**Comparing point defects in crystals that contain zirconium by change in volume per atom, distance to the site's neighbours and density of states near the Fermi level**

Below you will find 16 point defects in crystals that contain zirconium. Their change in volume per atom, distance to the site's neighbours and density of states near the Fermi level were calculated with PBEsol, and VASP was the program used.

```
crystal     crystal structure                                                              defect  change in volume (%)  mean distance to neighbours (Å)  DOS within 0.4 eV of the Fermi level (states/eV per atom)
Zr2Fe                  I4/mcm                                          Co-doped, cell of 24 atoms                  0.00                            2.706                                                       1.09
Zr3W3C5                    Cm                                                            16.7% Hf                 −0.39                            2.243                                                       0.36
ZrTa5C6                 P-3m1                                                             16.7% B                  1.38                            2.265                                                       0.31
ZrTi2TaSi8               Pmm2                                                            3.12% Sb                  1.55                            2.713                                                       0.38
ZrHfN2                  P-6m2                                                            12.5% Se                  8.57                            2.503                                                       0.29
ZrRuAs                  P-62m                                          Ti-doped, cell of 27 atoms                 −0.93                            3.014                                                       0.55
Zr2CN                    R-3m                                                             14.3% B                  0.82                            2.337                                                       0.25
Zr2CoNiSi4                 Pm                                                              25% Hf                 −0.30                            2.979                                                       0.40
ZrHf                  WC type  Nb-doped, −3% biaxial strain in the (0001) plane, cell of 36 atoms                 −0.28                            3.071                                                       1.14
Zr3C2                    R-3c                                                            8.33% Hf                 −0.38                            2.288                                                       0.60
Zr3CN2                 I4/mmm                                                               10% O                  0.10                            2.372                                                       0.26
Zr2Ir                  I4/mcm                                          Hf-doped, cell of 24 atoms                 −0.12                            3.228                                                       1.11
ZrV2                 I4_1/amd                     25% Ta, +2.4% biaxial strain in the (001) plane                 −1.47                            3.016                                                       1.64
ZrNbO4                  P-4m2                                          Ta-doped, cell of 24 atoms                 −0.44                            1.933                                                       0.65
ZrHf2TiN4                Cmmm                                                               25% O                  0.21                            2.286                                                       0.37
ZrTiSi4                  F222                                                            6.25% As                  0.43                            2.914                                                       0.31
```

As a general pattern, the density of states near the Fermi level tends to be lower where the change in volume per atom is larger. Some crystals may not follow it. Not every pair follows it. Compare Co-doped Zr2Fe and Zr3W3C5 with 16.7% Hf: the change in volume per atom of Co-doped Zr2Fe is 0.00 %, that of Zr3W3C5 with 16.7% Hf is −0.39 %, but for the density of states near the Fermi level we find 1.09 states/eV per atom for Co-doped Zr2Fe and 0.36 states/eV per atom for Zr3W3C5 with 16.7% Hf, so the density of states near the Fermi level of Co-doped Zr2Fe is higher. Another counterexample comes from ZrTi2TaSi8 with 3.12% Sb and Zr3CN2 with 10% O. If you look at the change in volume per atom, ZrTi2TaSi8 with 3.12% Sb has the larger value (1.55 % against 0.10 %). Now look at the density of states near the Fermi level. Here ZrTi2TaSi8 with 3.12% Sb has 0.38 states/eV per atom and Zr3CN2 with 10% O has 0.26 states/eV per atom, so the density of states near the Fermi level of ZrTi2TaSi8 with 3.12% Sb is higher than that of Zr3CN2 with 10% O. Looking down the column, ZrHfN2 with 12.5% Se has the largest change in volume per atom in the table (8.57 %), while ZrV2 with 25% Ta has the smallest (−1.47 %).